In this example we consider 11 crystals of space group I-42m. For each of them the lattice parameter c and lattice thermal conductivity at 300 K were calculated at the PET-OMat-S+D3(BJ) level using UPET, and the results are collected in the following table.

```
crystal      c (Å)  lattice thermal conductivity at 300 K (W/(m K))
NiSi3P4     10.276                                             36.6
Al3InP4     11.098                                             24.9
Al3InAs4    11.538                                             21.3
Al4Sb2AsP   11.740                                             29.6
Cu2HgGeTe4  11.904                                              2.0
MgCu2GeTe4  11.907                                              3.7
CdCu2GeTe4  11.913                                              3.1
ZnCu2GeTe4  11.916                                              7.8
Al3InSb4    12.483                                             14.7
AlAgHg2Te4  12.516                                              0.6
TlAgHg2Te4  13.096                                              0.8
```

- The table suggests an inverse connection between lattice parameter c and lattice thermal conductivity at 300 K. Crystals with a larger lattice parameter c usually show a lower lattice thermal conductivity at 300 K.
- Not every crystal fits this picture. For Al3InSb4 the lattice parameter c is 12.483 Å, which is larger than the 11.904 Å of Cu2HgGeTe4, but for Cu2HgGeTe4 the lattice thermal conductivity at 300 K is 2.0 W/(m K), and that of Al3InSb4, 14.7 W/(m K), is higher.
- The series Al3InP4 24.9 W/(m K), Al3InAs4 21.3 W/(m K), Al3InSb4 14.7 W/(m K) is instructive. Only one element changes, moving down a group of the periodic table, and the lattice thermal conductivity at 300 K falls at every step.